The volume per atom and density below were calculated for 15 crystals of three elements with PBE, using VASP 6.6.1. Unlike the other columns, mean atomic mass is taken from the formula rather than calculated.

<table>
<tr><th>crystal</th><th>structure</th><th>volume per atom (Å³)</th><th>mean atomic mass (u)</th><th>density (g/cm³)</th></tr>
<tr><td>AlIr3Ge</td><td>P6/mmm</td><td>23.18</td><td>135.25</td><td>9.7</td></tr>
<tr><td>ScSnSe3</td><td>cubic perovskite</td><td>27.59</td><td>80.12</td><td>4.8</td></tr>
<tr><td>Ta3B2N</td><td>P4/mmm</td><td>13.26</td><td>96.41</td><td>12.1</td></tr>
<tr><td>LiAlH3</td><td>P4/mbm</td><td>9.77</td><td>7.39</td><td>1.3</td></tr>
<tr><td>ScMnS3</td><td>cubic perovskite</td><td>18.65</td><td>39.21</td><td>3.5</td></tr>
<tr><td>Mg2Ti3O3</td><td>P-62m</td><td>16.14</td><td>30.03</td><td>3.1</td></tr>
<tr><td>CdSeS3</td><td>cubic perovskite</td><td>22.50</td><td>57.51</td><td>4.2</td></tr>
<tr><td>RbGa3Te2</td><td>P4/mmm</td><td>36.73</td><td>91.64</td><td>4.1</td></tr>
<tr><td>Sn2H3Br</td><td>P-4m2</td><td>19.25</td><td>53.39</td><td>4.6</td></tr>
<tr><td>BaFeO3</td><td>cubic perovskite</td><td>12.54</td><td>48.23</td><td>6.4</td></tr>
<tr><td>GaAl3As4</td><td>P-4m2</td><td>23.63</td><td>56.29</td><td>4.0</td></tr>
<tr><td>Zn2CdTe3</td><td>I4/mmm</td><td>28.21</td><td>104.33</td><td>6.1</td></tr>
<tr><td>Ti2InC6</td><td>Fm-3m</td><td>9.63</td><td>31.40</td><td>5.4</td></tr>
<tr><td>SiBi2Te5</td><td>Cmcm</td><td>36.63</td><td>135.51</td><td>6.1</td></tr>
<tr><td>CdHg3Se4</td><td>Amm2</td><td>30.66</td><td>128.76</td><td>7.0</td></tr>
</table>

Density ranges from 1.3 g/cm³ for LiAlH3 to 12.1 g/cm³ for Ta3B2N. The density is mostly higher where the mean atomic mass is higher. Compare RbGa3Te2 with BaFeO3. With 91.64 u, RbGa3Te2 has the higher mean atomic mass (against 48.23 u), yet its density of 4.1 g/cm³ is lower than the 6.4 g/cm³ of BaFeO3. RbGa3Te2 is less dense than BaFeO3 despite heavier atoms, because its atoms take up more room: 36.73 Å³ per atom against 12.54 Å³. Density is the mean atomic mass divided by the volume per atom, so the extra room outweighs the extra mass.